We calculated the maximum gap near the Fermi level and distance to the site's neighbours of 9 bromine-doped crystals. The method was r2SCAN. The calculations ran in VASP.

| crystal | crystal structure | defect | max. gap near the Fermi level (eV) | mean distance to neighbours (Å) |
|---|---|---|---|---|
| MgZn3Cl8 | P1 | Br-doped, cell of 24 atoms | 4.73 | 2.408 |
| AlN | wurtzite | Br-doped, cell of 72 atoms | 4.37 | 2.450 |
| Cs2AgAuCl6 | I4/mmm | Br-doped, cell of 30 atoms | 1.78 | 2.471 |
| ZnS | zinc blende | Br-doped, cell of 32 atoms | 2.55 | 2.669 |
| ZnAlAsSe | R3m | Br-doped, cell of 28 atoms | 1.95 | 2.740 |
| MgSe2 | Pa-3 | Br-doped, cell of 24 atoms | 1.00 | 2.772 |
| ZnCdSe2 | P3m1 | Br-doped, cell of 36 atoms | 1.23 | 2.810 |
| Sn2SeS3 | Imm2 | Br-doped, cell of 24 atoms | 0.86 | 2.901 |
| Cd4TeS3 | P-43m | Br-doped, cell of 32 atoms | 1.12 | 2.923 |

The maximum gap near the Fermi level ranges from 0.86 eV for Br-doped Sn2SeS3 to 4.73 eV for Br-doped MgZn3Cl8. Compare the distance to the site's neighbours with the maximum gap near the Fermi level. Where the distance to the site's neighbours is larger, the maximum gap near the Fermi level tends to be smaller. An exception is Br-doped ZnS. Its distance to the site's neighbours of 2.669 Å is larger than the 2.471 Å of Br-doped Cs2AgAuCl6. Its maximum gap near the Fermi level of 2.55 eV is larger than the 1.78 eV of Br-doped Cs2AgAuCl6. 4 crystals in the table contain selenium. Their mean maximum gap near the Fermi level is 1.26 eV. The mean for the others is 2.91 eV.